**Computed density of states near the Fermi level and work function for a set of films that contain silicon**

The table below collects the density of states near the Fermi level and work function for 9 films that contain silicon. Every value comes from a PBE calculation carried out in CP2K 2026.2. The calculations start from crystal structures that had previously been relaxed with PBEsol.

```
crystal,crystal structure,film,DOS within 0.2 eV of the Fermi level (states/eV per atom),work function (eV)
PdSi(010),Pnma,3.4 Å,0.5,4.5
LaRhSi3(100),I4mm,12.7 Å,0.4,4.0
HfTiSi4(001),P2/c,12.1 Å,0.5,4.8
MoSi2C3(010),Imm2,9.6 Å,0.3,5.3
NiRuSiGe(001),P2_1,13.9 Å,0.5,4.3
PdPtSi(010),C2/m,3.9 Å,0.5,5.1
Hf2SiSn(010),P2_1/m,3.9 Å,0.8,4.3
NbSiAs(100),P4/nmm,8.7 Å,0.5,4.7
TiNbSi4(010),Amm2,3.5 Å,0.9,4.7
```

In this table, the density of states near the Fermi level and the work function show no clear relation to each other. The work function ranges from 4.0 eV for LaRhSi3(100) up to 5.3 eV for MoSi2C3(010).